Calculated volume per atom, density and minimum direct gap for crystals that contain tantalum

Below are the volume per atom, density and minimum direct gap of 9 crystals that contain tantalum. None of these numbers are measured. They come from r2SCAN calculations done in VASP.

```
crystal             volume per atom (Å³)  density (g/cm³)  minimum direct gap (eV)
LuTaO4 (Pc)                       12.199             9.53                    4.117
Ba2TaInO6 (Fm-3m)                 14.367             7.70                    4.803
RbLiTa2O6 (P4/mmm)                12.678             7.21                    2.643
RbLaTa2O7 (P4/mmm)                15.393             6.85                    2.946
TaNbAl2O8 (P2)                    10.040             6.28                    4.028
LaTa2AlSe8 (C2)                   26.434             6.07                    0.754
TaNbO5 (Immm)                     13.838             6.07                    2.493
K3TaNb2O9 (P4/mmm)                12.765             5.45                    2.435
TaNbSe5 (Pmm2)                    33.499             4.74                    0.892
```

The density is highest for LuTaO4, with 9.53 g/cm³, and lowest for TaNbSe5, with 4.74 g/cm³. Crystals with a larger minimum direct gap tend to have a higher density as well, though this is a tendency rather than a strict rule. TaNbAl2O8 goes against this. Its minimum direct gap is larger than that of RbLiTa2O6 (4.028 eV against 2.643 eV), yet its density is lower (6.28 g/cm³ against 7.21 g/cm³).

Calculations of this kind do not tell us whether all of these crystals can actually be made, and some of them exist only on paper.